# Effective hole mass and band gap for crystals that contain barium

The table lists 9 crystals that contain barium with their effective hole mass and band gap, calculated with PBEsol in VASP.

| crystal | structure | hole mass (mₑ) | band gap (eV) |
|---|---|---|---|
| Ba2HI2F | P2_1/m | 1.3 | 3.2 |
| Ba3PbS4 | Pm-3m | 0.2 | 1.7 |
| Ba4Te3S | Pm-3m | 0.4 | 1.5 |
| BaLaScO4 | I4mm | 1.4 | 2.9 |
| Ba2SiGeN4 | I-4 | 1.0 | 2.4 |
| Ba3P4 | Fdd2 | 1.0 | 0.4 |
| Ba5As3H | P6_3/mcm | 0.2 | 0.4 |
| BaAlGaO3F2 | P-62c | 1.9 | 4.0 |
| Ba2LaTaO6 | R-3 | 1.5 | 3.6 |

A tendency is seen for the band gap to be larger in crystals whose effective hole mass is larger. An exception is Ba3P4: its effective hole mass is larger than that of Ba3PbS4 (1.0 mₑ against 0.2 mₑ), yet its band gap is smaller (0.4 eV against 1.7 eV). The 3 crystals that contain oxygen have a mean effective hole mass of 1.6 mₑ, the others one of 0.7 mₑ.